**Results for films with (11-20) faces: surface energy and mean nearest-neighbour distance**

For 8 films with (11-20) faces, the table gives the surface energy and mean nearest-neighbour distance. These are calculated values, obtained with PET-MAD-S 1.6 in UPET.

```
crystal            crystal structure    film  surface energy (J/m²)  mean nearest-neighbour distance (Å)
Ga3InSb4(11-20)                  R3m  11.2 Å                   0.51                                 2.67
CaMgS2(11-20)                   R-3m   3.8 Å                   0.75                                 2.46
ZnGeAsP(11-20)                   R3m   7.8 Å                   0.75                                 2.31
Al2SbAs(11-20)                  P3m1   6.3 Å                   0.63                                 2.48
Al4GaSbAs4(11-20)                R3m   6.1 Å                   0.79                                 2.45
Cd2AsBr(11-20)                  P3m1   4.5 Å                   0.20                                 2.56
TiTaAlC(11-20)                P6_3mc   7.7 Å                   2.80                                 2.24
In2BiP(11-20)                    R3m   6.6 Å                   0.43                                 2.64
```

The surface energy is highest for TiTaAlC(11-20), with 2.80 J/m², and lowest for Cd2AsBr(11-20), with 0.20 J/m². In general, crystals with a larger mean nearest-neighbour distance have a lower surface energy, although the relation is only approximate. The trend does not hold for Ga3InSb4(11-20) and Cd2AsBr(11-20). With 2.67 Å against 2.56 Å, Ga3InSb4(11-20) has the larger mean nearest-neighbour distance, and still its surface energy, at 0.51 J/m², is higher than that of Cd2AsBr(11-20), at 0.20 J/m². Averaged over the 3 crystals that contain aluminium, the surface energy is 1.41 J/m². For the rest of the table it is 0.53 J/m².